Calculated values of band gap and ionisation energy for single layers

We calculated the band gap and ionisation energy of 6 single layers with PBE, running VASP, and the values are set out in the table below. Before these calculations, the structures had been relaxed with a different method, PBEsol.

```
crystal  band gap (eV)  ionisation energy (eV)
ZnTeO4            2.08                    8.08
GaTe              1.47                    4.95
W2MoTe6           1.18                    4.74
SnBr2             2.18                    6.34
ZnWO4             3.59                    7.60
SnSO4             4.42                    7.98
```

In most cases, a crystal with a larger band gap than another also had a higher ionisation energy. An exception was found in ZnWO4 and ZnTeO4. Although the band gap was larger for ZnWO4 (3.59 eV) than for ZnTeO4 (2.08 eV), the ionisation energy of ZnWO4 was lower: 7.60 eV against 8.08 eV. Averaged over the 3 crystals that contain tellurium, the band gap came to 1.58 eV, against 3.40 eV for the remaining crystals.